Calculated outward shift of the neighbours, maximum shift of a host atom and defect formation energy across point defects in crystals that contain indium

For 11 point defects in crystals that contain indium, the table reports outward shift of the neighbours, maximum shift of a host atom and defect formation energy. All entries come from SevenNet-0 calculations run in SevenNet.

| crystal | crystal structure | defect | mean outward shift of neighbours (Å) | max. shift of a host atom (Å) | defect formation energy (eV) |
|---|---|---|---|---|---|
| Ga4InSb5 | R3m | Ga-on-Sb antisite (site 5 of 5), cell of 30 atoms | -0.13 | 0.18 | 0.66 |
| Al3In2P5 | R3m | Al vacancy (site 1 of 3), cell of 29 atoms | -0.65 | 2.23 | 2.74 |
| MgAlInO4 | R3m | O vacancy (next to 3 In and 1 Mg), cell of 27 atoms | -0.01 | 0.17 | 5.13 |
| GaInCu2O4 | P-3m1 | In vacancy, cell of 31 atoms | 0.12 | 0.24 | 5.03 |
| Al3InO6 | R3 | O vacancy (4-fold site), cell of 39 atoms | -0.02 | 0.55 | 4.87 |
| InAg6Sn | Pmm2 | Ag vacancy (site 4 of 4), cell of 31 atoms | -0.03 | 0.18 | 0.41 |
| Ga3InN4 | P3m1 | Ga vacancy (site 2 of 3), cell of 31 atoms | 0.33 | 0.44 | 6.92 |
| AlInO3 | R3c | Al vacancy, cell of 39 atoms | 0.18 | 0.27 | 11.02 |
| GaIn3As3P | Pm | Ga-on-As antisite (site 3 of 3), cell of 32 atoms | -0.03 | 0.07 | 1.09 |
| InAgS2 | I-42d | In-on-Ag antisite, cell of 32 atoms | -0.01 | 0.11 | -0.24 |
| Ga3InC3 | P-6m2 | Ga-on-In antisite, cell of 28 atoms | -0.12 | 0.12 | -0.57 |

In general, a larger outward shift of the neighbours goes with a higher defect formation energy in this table. Consider the In-on-Ag antisite in InAgS2 and the Al vacancy in Al3In2P5. Although the outward shift of the neighbours of the In-on-Ag antisite in InAgS2 is larger (-0.01 Å against -0.65 Å), its defect formation energy is lower: -0.24 eV against 2.74 eV. Among all entries, the Ga vacancy in Ga3InN4 shows the largest outward shift of the neighbours (0.33 Å) and the Al vacancy in Al3In2P5 the smallest (-0.65 Å).

All defects are neutral. Their energies refer to atoms exchanged with the pure elements.